I have now computed surface energy and work function for 9 films with (010) faces with PBEsol, running GPAW, and the results are collected in the following table.

| crystal | crystal structure | film | surface energy (J/m²) | work function (eV) |
|---|---|---|---|---|
| TaNbP2(010) | Imm2 | 8.3 Å | 3.1 | 4.8 |
| Al3NiRu2(010) | Cmmm | 18.5 Å | 2.5 | 4.8 |
| NiPdSi2(010) | Pmc2_1 | 11.7 Å | 2.0 | 4.4 |
| Al6NiPt2Ru3(010) | Cmmm | 12.8 Å | 2.0 | 4.9 |
| HfTiGe2(010) | P2_1/m | 7.6 Å | 1.7 | 3.8 |
| TiPdSi2(010) | Pmc2_1 | 14.3 Å | 1.6 | 4.7 |
| TiSi(010) | Cmmm | 10.3 Å | 1.4 | 3.7 |
| NbSn2(010) | Fddd | 7.4 Å | 1.4 | 4.1 |
| MgAl5(010) | C2/m | 5.8 Å | 1.0 | 4.1 |

Broadly, a crystal with a higher surface energy also has a larger work function in these results. The trend does not hold for TaNbP2(010) and Al6NiPt2Ru3(010). Although the surface energy of TaNbP2(010) is higher (3.1 J/m² compared with 2.0 J/m²), its work function of 4.8 eV is smaller than the 4.9 eV of Al6NiPt2Ru3(010). I find the highest surface energy for TaNbP2(010), at 3.1 J/m², and the lowest surface energy for MgAl5(010), at 1.0 J/m².